Sulfur-doped crystals: maximum gap near the Fermi level and substitution energy

The table lists the maximum gap near the Fermi level and substitution energy of 9 sulfur-doped crystals, calculated with PBE in CP2K 2026.2.

```
crystal	crystal structure	defect	max. gap near the Fermi level (eV)	substitution energy (eV)
GeBi2Te4	–	S-doped, sheet, cell of 28 atoms	0.27	0.006
Li4Br3Cl	Pm-3m	S-doped, cell of 32 atoms	4.08	2.646
SiO2	P6_322	S-doped, cell of 36 atoms	4.09	4.260
Li2Zn2AsP	R3m	S-doped, +1.2% biaxial strain in the (0001) plane, cell of 24 atoms	0.57	0.180
MgCl2	P4_2/mnm	S-doped, −1% biaxial strain in the (001) plane, cell of 24 atoms	2.98	2.603
Mg2Zn3O5	R3m	S-doped, cell of 30 atoms	1.02	1.946
Na3BrO	Pm-3m	S-doped, cell of 40 atoms	2.02	2.172
GeSe	–	S-doped, sheet, cell of 36 atoms	1.17	-0.027
Si3Ge3N8	R3	S-doped, cell of 28 atoms	1.47	3.732
```

The maximum gap near the Fermi level is mostly larger where the substitution energy is higher, though not in every case. S-doped Li2Zn2AsP and S-doped GeSe run against this tendency: S-doped Li2Zn2AsP has the higher substitution energy (0.180 eV against -0.027 eV), yet its maximum gap near the Fermi level is smaller (0.57 eV against 1.17 eV). S-doped SiO2 shows the highest substitution energy, 4.260 eV, while S-doped GeSe shows the lowest substitution energy, -0.027 eV. All defects are neutral, and their energies refer to atoms exchanged with the pure elements.